The table below lists the formation energy, maximum zone-centre phonon frequency without LO shift and longitudinal speed of sound of 15 crystals that contain tin, all calculated with MACE-MPA-0 in MACE.

<table>
<tr><th>crystal</th><th>structure</th><th>formation energy (eV/atom)</th><th>max. phonon at Γ, no LO shift (cm⁻¹)</th><th>longitudinal speed of sound (km/s)</th></tr>
<tr><td>SrTi2SnO6</td><td>Fm-3m</td><td>−2.831</td><td>796.9</td><td>7.613</td></tr>
<tr><td>Ti2Sn3O10</td><td>Cmmm</td><td>−2.342</td><td>732.5</td><td>7.212</td></tr>
<tr><td>Al2Ga2SnO8</td><td>C2/m</td><td>−2.395</td><td>782.5</td><td>7.150</td></tr>
<tr><td>HfZn4SnO8</td><td>P2/m</td><td>−2.025</td><td>674.0</td><td>5.831</td></tr>
<tr><td>HfCd2SnO6</td><td>P4/m</td><td>−2.029</td><td>718.2</td><td>5.810</td></tr>
<tr><td>ZnSn2PbO6</td><td>R3</td><td>−1.550</td><td>656.9</td><td>5.362</td></tr>
<tr><td>LiCo2Sn</td><td>Heusler</td><td>−0.043</td><td>352.9</td><td>4.746</td></tr>
<tr><td>CrCoSn2</td><td>P2/m</td><td>0.083</td><td>227.0</td><td>4.583</td></tr>
<tr><td>Ge7Sn</td><td>P-43m</td><td>0.029</td><td>251.8</td><td>4.528</td></tr>
<tr><td>Si3Sn9O16</td><td>C222</td><td>−1.855</td><td>648.4</td><td>4.248</td></tr>
<tr><td>Ta3Mn3Sn2</td><td>P-6m2</td><td>0.107</td><td>170.2</td><td>3.660</td></tr>
<tr><td>NiAuSn2</td><td>P-31m</td><td>−0.173</td><td>210.6</td><td>3.556</td></tr>
<tr><td>LiAlPtSn</td><td>F-43m</td><td>−0.518</td><td>308.3</td><td>3.381</td></tr>
<tr><td>InAuPd2Sn</td><td>P3m1</td><td>−0.395</td><td>177.2</td><td>3.323</td></tr>
<tr><td>In2Au2SnSb</td><td>P-4m2</td><td>−0.158</td><td>125.8</td><td>2.780</td></tr>
</table>

Longitudinal speed of sound and maximum zone-centre phonon frequency without LO shift broadly move in the same direction in this set: a higher longitudinal speed of sound tends to come with a higher maximum zone-centre phonon frequency without LO shift. CrCoSn2 and Si3Sn9O16 go against the trend. The longitudinal speed of sound is higher for CrCoSn2 (4.583 km/s versus 4.248 km/s), but the maximum zone-centre phonon frequency without LO shift of CrCoSn2 (227.0 cm⁻¹) is lower than that of Si3Sn9O16 (648.4 cm⁻¹). We see the same kind of exception with Ta3Mn3Sn2 and LiAlPtSn. Although the longitudinal speed of sound of Ta3Mn3Sn2 is higher (3.660 km/s against 3.381 km/s), its maximum zone-centre phonon frequency without LO shift is lower: 170.2 cm⁻¹ for Ta3Mn3Sn2 versus 308.3 cm⁻¹ for LiAlPtSn. The 7 crystals that contain oxygen have a mean longitudinal speed of sound of 6.175 km/s, and the rest have a mean of 3.820 km/s.